### A table of densities of states near the Fermi level for crystals of two elements

For 17 crystals of two elements, the table gives the densities of states near the Fermi level. These are calculated values, obtained with LDA in Quantum ESPRESSO 7.5. Structure relaxation had been done separately, with PBEsol. The column with the mean atomic mass needs no calculation, since it follows from the formula.

```
crystal	structure	DOS within 0.2 eV of the Fermi level (states/eV per atom)	mean atomic mass (u)
Ta6W	Fmmm	1.2	181.4
CrPb2	P6_222	0.7	155.5
AgAu	P4/mmm	0.3	152.4
WMo6	Fmmm	0.6	108.5
NiBr3	R-3c	1.0	74.6
TaCo7	P4/mmm	1.0	74.2
Ga4As3	R-3m	0.4	72.0
InSi	I-4m2	0.5	71.5
GaFe	P2_13	0.9	62.8
CrGe	P2_13	1.2	62.3
FeNi	CsCl type	1.6	57.3
Fe2Ni	CdI2 type	1.4	56.8
ZrN	NiAs type	0.4	52.6
Fe4P	Pm-3m	1.3	50.9
LaH2	fluorite	0.3	47.0
FeB	Cmcm	0.8	33.3
Al4Ni	I4/mmm	0.3	33.3
```

Sorting the crystals by mean atomic mass does not put them in any recognizable order of density of states near the Fermi level. Taking only the 5 crystals that contain iron, the mean density of states near the Fermi level is 1.2 states/eV per atom. The remaining crystals average 0.7 states/eV per atom.